This table gathers 16 crystals that contain manganese and gives the elastic constant C13, volume per atom and elastic constant C33 of each, as PET-OMat-S predicts them in UPET.

```json
[
  {"crystal": "Mn2ZnNi", "structure": "P4/mmm", "C13 (GPa)": 127.1, "volume per atom (Å³)": 13.06, "C33 (GPa)": 143.68},
  {"crystal": "CaMnPb2", "structure": "I4/mmm", "C13 (GPa)": 19.9, "volume per atom (Å³)": 27.30, "C33 (GPa)": 38.43},
  {"crystal": "Mn3Ga2Co6Sb", "structure": "P-3m1", "C13 (GPa)": 99.8, "volume per atom (Å³)": 12.26, "C33 (GPa)": 351.24},
  {"crystal": "Mn3Ga2InNi6", "structure": "P-3m1", "C13 (GPa)": 85.2, "volume per atom (Å³)": 12.68, "C33 (GPa)": 260.27},
  {"crystal": "Mn3Fe2Pt3", "structure": "P-4m2", "C13 (GPa)": 44.8, "volume per atom (Å³)": 13.66, "C33 (GPa)": 148.55},
  {"crystal": "MnCr3GaIn", "structure": "P4mm", "C13 (GPa)": 98.6, "volume per atom (Å³)": 13.46, "C33 (GPa)": 144.99},
  {"crystal": "CaMn3Te4", "structure": "P-3m1", "C13 (GPa)": 23.0, "volume per atom (Å³)": 25.83, "C33 (GPa)": 53.03},
  {"crystal": "Mn2Mo", "structure": "P6_3/mmc", "C13 (GPa)": 185.7, "volume per atom (Å³)": 12.32, "C33 (GPa)": 418.34},
  {"crystal": "MnFeP", "structure": "P-62m", "C13 (GPa)": 137.4, "volume per atom (Å³)": 11.31, "C33 (GPa)": 299.55},
  {"crystal": "MnCoPb", "structure": "P6_3/mmc", "C13 (GPa)": 44.3, "volume per atom (Å³)": 15.99, "C33 (GPa)": 147.47},
  {"crystal": "CaMnI2F2", "structure": "R-3m", "C13 (GPa)": 6.8, "volume per atom (Å³)": 34.47, "C33 (GPa)": 22.03},
  {"crystal": "TiMn6Al3As3", "structure": "P-6m2", "C13 (GPa)": 39.4, "volume per atom (Å³)": 13.98, "C33 (GPa)": 273.32},
  {"crystal": "MnCo2", "structure": "I4/mcm", "C13 (GPa)": 154.8, "volume per atom (Å³)": 11.14, "C33 (GPa)": 312.45},
  {"crystal": "HfMnNi2O6", "structure": "R3", "C13 (GPa)": 103.1, "volume per atom (Å³)": 10.66, "C33 (GPa)": 218.13},
  {"crystal": "Mn4GeS8", "structure": "F-43m", "C13 (GPa)": 84.8, "volume per atom (Å³)": 16.39, "C33 (GPa)": 149.91},
  {"crystal": "MnFeP", "structure": "P4/nmm", "C13 (GPa)": 106.4, "volume per atom (Å³)": 11.46, "C33 (GPa)": 271.00}
]
```

The highest elastic constant C13 belongs to Mn2Mo (185.7 GPa) and the lowest to CaMnI2F2 (6.8 GPa). Where the volume per atom is larger, the elastic constant C13 tends to be lower. With a volume per atom of 12.32 Å³, Mn2Mo outranks HfMnNi2O6 at 10.66 Å³. Its elastic constant C13, however, comes out higher: 185.7 GPa for Mn2Mo against 103.1 GPa for HfMnNi2O6.